The table below lists the density, volume per atom and bulk modulus of 8 crystals that contain carbon, which we calculate with HSE06 in the unnamed plane-wave code.

```
crystal    structure  density (g/cm³)  volume per atom (Å³)  bulk modulus (GPa)
MgZn3C4N8       R-3m             3.66                  10.8                 115
Ti7NbC4          R3m             4.96                  13.3                 159
Ti3AlC         Pm-3m             4.26                  14.3                 171
Ta2NbSiC4       P3m1             8.46                  13.0                 220
Ti2VC3          Immm             5.33                   9.5                 299
HfTa3C4         Pmmm            14.11                  11.3                 324
Ta3VC4         Pm-3m            12.63                  10.5                 346
MoC        NiAs type             8.77                  10.2                 381
```

As a rule, where the density is higher, the bulk modulus is higher too. One departure is seen for HfTa3C4, whose density of 14.11 g/cm³ is higher than the 8.77 g/cm³ of MoC, while its bulk modulus of 324 GPa is lower than the 381 GPa of MoC.